The table lists 18 films that contain oxygen with their minimum direct gap and ionisation energy. I calculated all values with PBEsol in GPAW 26.7.0.

| crystal | crystal structure | film | minimum direct gap (eV) | ionisation energy (eV) |
|---|---|---|---|---|
| Hf3Sn3S10O2(110) | – | 8 Å, O at the surface | 0.8 | 5.912 |
| In2O3(0001) | P3_121 | 7.4 Å | 0.8 | 6.824 |
| Ag2SO4(010) | Fddd | 14.2 Å | 1.4 | 6.074 |
| Bi2SeO2(101) | I4/mmm | 11.1 Å | 1.4 | 4.632 |
| NaAgO(110) | I4/mmm | 13.2 Å | 1.5 | 3.976 |
| RbAuO(110) | I4/mmm | 7.0 Å | 1.6 | 3.285 |
| MgZn5O6(10-10) | P31m | 9.7 Å | 1.6 | 6.292 |
| Si4PN3O2(110) | – | 9 Å, P at the surface | 2.0 | 5.821 |
| MgO(110) | rock salt | 6.0 Å | 2.0 | 4.752 |
| TiO2(100) | C2/m | 11.6 Å | 2.1 | 6.098 |
| Ti2SO3(001) | – | 9 Å, S at the surface | 2.2 | 7.178 |
| SrCa3O4(010) | C2/m | 6.9 Å | 2.2 | 3.561 |
| AlBiO3(11-20) | R3c | 10.7 Å | 2.2 | 5.953 |
| Al2CO(11-20) | P-6m2 | 3.5 Å | 2.5 | 5.536 |
| TlSn2SbO6(010) | Amm2 | 5.8 Å | 2.7 | 5.703 |
| Ta2O5(010) | Pmmn | 6.5 Å | 2.9 | 5.649 |
| HfSiO4(110) | I4_1/amd | 4.6 Å | 4.0 | 7.860 |
| Al2O3(100) | C2/m | 5.8 Å | 4.3 | 7.042 |

HfSiO4(110) has the highest ionisation energy here (7.860 eV), while RbAuO(110) has the lowest (3.285 eV). Sorting by ionisation energy does not bring the minimum direct gap into any recognisable order. For Ti2SO3(001) and Al2O3(100), a near match in ionisation energy (7.178 eV, 7.042 eV) comes with a clear gap in minimum direct gap (2.2 eV, 4.3 eV).